## Results for point defects in crystals that contain antimony: distance to the site's neighbours and change in volume per atom

In the table below are the distance to the site's neighbours and change in volume per atom of 9 point defects in crystals that contain antimony. These values were not taken from elsewhere but calculated by us with PET-MAD-S 1.6 in UPET.

```
crystal     crystal structure                                           defect  mean distance to neighbours (Å)  change in volume (%)
LiLaSb2                P4/nmm                       Ba-doped, cell of 32 atoms                           3.5466                   1.8
Li3LaSbP                 P3m1                                         16.7% Mg                           2.9211                   0.1
LaZnSbS                P4/nmm                       Sr-doped, cell of 32 atoms                           2.8937                   1.0
AuSb2                    Pa-3                                         6.25% Sn                           2.8284                  −0.5
AlGaIn2Sb4              I-42m                       Mg-doped, cell of 32 atoms                           2.7678                   1.0
AlGa3Sb4                   Cm                       Mg-doped, cell of 32 atoms                           2.7420                   0.8
AlInSbAs                  R3m                       Mg-doped, cell of 28 atoms                           2.6659                  −0.3
AlIn5Sb6                 Pmm2                       Si-doped, cell of 24 atoms                           2.5520                  −2.2
Ga2SbAs                  Pmm2  25% Ge, −0.8% biaxial strain in the (100) plane                           2.4389                  −1.7
```

The table suggests that a larger distance to the site's neighbours goes, more often than not, with a larger change in volume per atom. This tendency does not hold everywhere. Li3LaSbP with 16.7% Mg has a larger distance to the site's neighbours than Mg-doped AlGaIn2Sb4 (2.9211 Å against 2.7678 Å), yet its change in volume per atom of 0.1 % is smaller than the 1.0 % of Mg-doped AlGaIn2Sb4. The distance to the site's neighbours ranges from 2.4389 Å for Ga2SbAs with 25% Ge up to 3.5466 Å for Ba-doped LiLaSb2. If we group together the 3 crystals that contain lanthanum, their mean distance to the site's neighbours comes to 3.1205 Å, while the other crystals average 2.6658 Å.